### Crystals of space group C2/m: density, mean nearest-neighbour distance and formation energy

Using r2SCAN in VASP, I worked out the density, mean nearest-neighbour distance and formation energy for 6 crystals of space group C2/m, and these calculated values make up the table below. Unlike the other columns, the mean atomic mass comes straight from the formula rather than from the calculations.

| crystal | density (g/cm³) | mean nearest-neighbour distance (Å) | mean atomic mass (u) | formation energy (eV/atom) |
|---|---|---|---|---|
| Al2O3 | 3.62 | 1.79 | 20.39 | -3.3519 |
| Sc2AlGa2N5 | 5.37 | 2.07 | 32.64 | -1.2002 |
| ZnSn2O3 | 5.98 | 2.11 | 58.47 | -1.3743 |
| Hf3CN2 | 13.48 | 2.25 | 95.92 | -1.7816 |
| Ta6WB7 | 13.41 | 2.27 | 96.09 | -0.6416 |
| Pb8TeSe7 | 8.06 | 3.09 | 146.12 | -0.6534 |

In most cases a larger mean nearest-neighbour distance goes with a higher formation energy. Hf3CN2 goes against this. Its mean nearest-neighbour distance is larger than that of Sc2AlGa2N5 (2.25 Å against 2.07 Å), yet its formation energy is lower (-1.7816 eV/atom against -1.2002 eV/atom). Ta6WB7 comes out with the highest formation energy in the table, -0.6416 eV/atom, whilst Al2O3 has the lowest formation energy, -3.3519 eV/atom. Hf3CN2 and Ta6WB7 have almost the same mean nearest-neighbour distance (2.25 Å and 2.27 Å), but their formation energy differs clearly, at -1.7816 eV/atom and -0.6416 eV/atom.